# Calculated minimum direct gap, electron affinity and ionisation energy for a set of films with (100) faces

The table below lists the minimum direct gap, electron affinity and ionisation energy of 7 films with (100) faces. All values were calculated with TPSS in VASP. Prior to these calculations, the structures were relaxed with PBE.

```
crystal,crystal structure,film,minimum direct gap (eV),electron affinity (eV),ionisation energy (eV)
Cd5TeSe4(100),I-4m2,8.9 Å,1.337,4.195,5.53
In5As2P3(100),I-4m2,6.4 Å,1.074,4.427,5.01
TaSi2BiO8(100),I-4m2,10.3 Å,2.444,4.177,6.62
SiGe2(100),Pmn2_1,"6.0 Å, H-capped",1.587,3.170,4.76
ZnCd2Se3(100),I-4m2,6.4 Å,1.667,3.963,5.63
Ta2Nb3N5(100),C2,5.2 Å,0.229,3.086,3.24
TiSiO4(100),Cmmm,12.6 Å,1.423,6.219,7.64
```

The highest ionisation energy in the table belongs to TiSiO4(100), with 7.64 eV. The lowest ionisation energy is that of Ta2Nb3N5(100), with 3.24 eV. In general, the electron affinity tends to be larger where the ionisation energy is higher. TaSi2BiO8(100) and In5As2P3(100) do not follow the tendency. The ionisation energy is 6.62 eV for TaSi2BiO8(100) and 5.01 eV for In5As2P3(100), so higher for TaSi2BiO8(100), while the electron affinity of TaSi2BiO8(100) (4.177 eV) is smaller than that of In5As2P3(100) (4.427 eV). A comparison of averages gives a mean ionisation energy of 6.34 eV for the 3 crystals that contain silicon, against 4.85 eV for all other entries.